## Mean nearest-neighbour distance, formation energy and band gap for a set of crystals that contain sodium

The mean nearest-neighbour distance, formation energy and band gap in the following table are calculated values. They were obtained with PBE in Quantum ESPRESSO for 19 crystals that contain sodium.

```json
[
  {"crystal": "RbNaTiF6 (F-43m)", "mean nearest-neighbour distance (Å)": 2.068, "formation energy (eV/atom)": -3.2374, "band gap (eV)": 4.78},
  {"crystal": "NaTaO3 (R-3)", "mean nearest-neighbour distance (Å)": 2.026, "formation energy (eV/atom)": -2.6381, "band gap (eV)": 4.67},
  {"crystal": "Na2TaNbO6 (Pmm2)", "mean nearest-neighbour distance (Å)": 2.070, "formation energy (eV/atom)": -2.5663, "band gap (eV)": 1.99},
  {"crystal": "CsNa3F4 (Pm-3m)", "mean nearest-neighbour distance (Å)": 2.663, "formation energy (eV/atom)": -2.4612, "band gap (eV)": 3.69},
  {"crystal": "NaTi2BiO6 (R3)", "mean nearest-neighbour distance (Å)": 1.973, "formation energy (eV/atom)": -2.4196, "band gap (eV)": 2.83},
  {"crystal": "NaTi2BiO6 (P4/mmm)", "mean nearest-neighbour distance (Å)": 2.095, "formation energy (eV/atom)": -2.3706, "band gap (eV)": 1.96},
  {"crystal": "Na2MgSi2O6 (R-3)", "mean nearest-neighbour distance (Å)": 1.783, "formation energy (eV/atom)": -2.3140, "band gap (eV)": 3.19},
  {"crystal": "Na3LiC2O6 (Cm)", "mean nearest-neighbour distance (Å)": 1.622, "formation energy (eV/atom)": -1.7304, "band gap (eV)": 3.82},
  {"crystal": "Na2SeO4 (Fddd)", "mean nearest-neighbour distance (Å)": 1.870, "formation energy (eV/atom)": -1.3355, "band gap (eV)": 3.45},
  {"crystal": "CsRbNa2H4O4 (Cm)", "mean nearest-neighbour distance (Å)": 1.504, "formation energy (eV/atom)": -1.2475, "band gap (eV)": 2.46},
  {"crystal": "KNaLi2Se2 (P4mm)", "mean nearest-neighbour distance (Å)": 2.809, "formation energy (eV/atom)": -1.1810, "band gap (eV)": 2.15},
  {"crystal": "NaAgCl2 (R-3m)", "mean nearest-neighbour distance (Å)": 2.823, "formation energy (eV/atom)": -1.1423, "band gap (eV)": 2.48},
  {"crystal": "Na2AgSbO4 (P-6m2)", "mean nearest-neighbour distance (Å)": 2.119, "formation energy (eV/atom)": -0.9797, "band gap (eV)": 0.00},
  {"crystal": "Na2CaIN (P4/mmm)", "mean nearest-neighbour distance (Å)": 2.627, "formation energy (eV/atom)": -0.6234, "band gap (eV)": 0.00},
  {"crystal": "Na2PH2Cl (Pm)", "mean nearest-neighbour distance (Å)": 2.114, "formation energy (eV/atom)": -0.6120, "band gap (eV)": 0.00},
  {"crystal": "NaReS4 (I4_1/amd)", "mean nearest-neighbour distance (Å)": 2.282, "formation energy (eV/atom)": -0.4001, "band gap (eV)": 0.48},
  {"crystal": "NaBeAs (P6_3/mmc)", "mean nearest-neighbour distance (Å)": 2.529, "formation energy (eV/atom)": -0.3949, "band gap (eV)": 1.30},
  {"crystal": "NaPb (CsCl type)", "mean nearest-neighbour distance (Å)": 3.349, "formation energy (eV/atom)": -0.1236, "band gap (eV)": 0.00},
  {"crystal": "NaAl2P (P6_222)", "mean nearest-neighbour distance (Å)": 2.627, "formation energy (eV/atom)": -0.0824, "band gap (eV)": 0.00}
]
```

If you compare the band gap and the formation energy column, you will see that a larger band gap mostly goes with a lower formation energy. One exception is Na2SeO4, whose band gap of 3.45 eV is larger than the 1.99 eV of Na2TaNbO6, whilst its formation energy, -1.3355 eV/atom, is higher than -2.5663 eV/atom. Keep in mind that PBE usually gives band gaps that are smaller than measured.